The table lists the ionisation energy, electron affinity and minimum direct gap of 6 films that contain titanium, calculated with HISS in the unnamed code. The calculations used crystal structures that had been relaxed beforehand with HSE06.

```
crystal,crystal structure,film,ionisation energy (eV),electron affinity (eV),minimum direct gap (eV)
BaTiS4(001),C2/c,5.6 Å,6.06,3.03,3.035
Sr2TiO4(100),I4/mmm,9.7 Å,5.31,1.28,4.438
Ti3Pb2O8(110),C2/m,5.3 Å,6.96,2.16,4.940
TiZnO3(10-11),R-3,8.4 Å,8.36,3.04,5.344
TiO2(110),Pbcn,3.5 Å,9.44,3.71,5.813
MgTiO3(11-20),R3c,5.1 Å,8.35,2.53,5.827
```

Among these crystals, the electron affinity is largest for TiO2(110) (3.71 eV) and smallest for Sr2TiO4(100) (1.28 eV). Crystals with a higher ionisation energy mostly have a larger electron affinity as well. An exception is Ti3Pb2O8(110), whose ionisation energy of 6.96 eV is higher than that of BaTiS4(001) (6.06 eV), while its electron affinity, 2.16 eV, is smaller than that of BaTiS4(001), 3.03 eV.